Here we report calculated mean nearest-neighbour distance and in-plane Young's modulus for 6 sheets that contain antimony. All values come from LDA calculations run in VASP.

```
crystal      mean nearest-neighbour distance (Å)  in-plane Young's modulus (N/m)
GeSb2S4                                     2.62                             100
GeSb2Te2Se2                                 2.85                              95
GeSb2Te3S                                   2.85                              89
SnSb2Te2Se2                                 2.90                              79
PbSb2Te2Se2                                 2.92                              75
SbTeCl                                      2.86                              32
```

The in-plane Young's modulus ranges from 32 N/m for SbTeCl to 100 N/m for GeSb2S4. On the whole, the mean nearest-neighbour distance falls as the in-plane Young's modulus rises. Compare SnSb2Te2Se2 and SbTeCl. SnSb2Te2Se2 has the higher in-plane Young's modulus, 79 N/m against 32 N/m, yet the mean nearest-neighbour distance of SnSb2Te2Se2, at 2.90 Å, is larger than the 2.86 Å of SbTeCl. The mean in-plane Young's modulus is 95 N/m among the 3 entries that contain germanium and 62 N/m among those that do not.